### Results for crystals of space group P3m1: minimum optical phonon frequency, maximum zone-centre phonon frequency without LO shift and mean nearest-neighbour distance

Calculations with PBEsol in Quantum ESPRESSO have given us the minimum optical phonon frequency, maximum zone-centre phonon frequency without LO shift and mean nearest-neighbour distance of 11 crystals of space group P3m1, which are set out in the table below.

\begin{tabular}{lrrr}
\hline
crystal & min. optical phonon at Γ (cm⁻¹) & max. phonon at Γ, no LO shift (cm⁻¹) & mean nearest-neighbour distance (Å) \\
\hline
MnFe2Co & 157.1 & 331.18 & 2.3801 \\
MgSnN2 & 125.2 & 661.18 & 2.0499 \\
ScGaIn2N4 & 64.5 & 651.87 & 2.0507 \\
Si3Sn & 63.7 & 459.64 & 2.4149 \\
GeC & 57.0 & 775.28 & 1.9753 \\
SiGe & 54.1 & 479.92 & 2.3845 \\
Al5InAs6 & 35.8 & 379.93 & 2.4671 \\
InAlSb2 & 34.5 & 304.98 & 2.7061 \\
MgCd2Te3 & 26.2 & 255.94 & 2.8006 \\
ZnCd3Te4 & 24.0 & 182.39 & 2.7461 \\
HgCdTe2 & 22.1 & 144.36 & 2.8202 \\
\hline
\end{tabular}

As the mean nearest-neighbour distance becomes larger, the maximum zone-centre phonon frequency without LO shift generally becomes lower, though a few crystals may depart from this pattern. Against this trend, Si3Sn combines a larger mean nearest-neighbour distance than MnFe2Co (2.4149 Å versus 2.3801 Å) with a maximum zone-centre phonon frequency without LO shift that is higher (459.64 cm⁻¹ versus 331.18 cm⁻¹).